Listed are 8 crystals of three elements with their band gap, effective hole mass and effective electron mass, all computed at the LDA level in SIESTA 5.4.2. Structures had been relaxed with rVV10 before these calculations.

```
crystal,structure,band gap (eV),hole mass (mₑ),electron mass (mₑ)
Pb2SeS,Amm2,0.72,0.24,0.141
GeSnBr4,P4/nmm,1.31,0.36,0.321
In2SiS3,P-1,1.39,0.53,0.413
AlB5P6,P-62m,0.38,0.65,0.289
ScBN2,Pmma,0.35,0.67,0.315
BaSnBr4,P4/nmm,2.37,0.98,0.552
SrSnBr4,P4/nmm,2.28,1.02,0.532
SnPbBr4,P4/nmm,1.00,1.07,0.336
```

Of these crystals, BaSnBr4 has the largest band gap, at 2.37 eV, and ScBN2 the smallest band gap, at 0.35 eV. Effective electron mass and band gap tend to rise together: a larger effective electron mass mostly means a larger band gap. ScBN2 and Pb2SeS run against the tendency. ScBN2 has the larger effective electron mass, 0.315 mₑ against 0.141 mₑ, yet the smaller band gap, 0.35 eV against 0.72 eV. Of the crystals, 4 contain bromine. Their mean band gap is 1.74 eV, against 0.71 eV for the rest.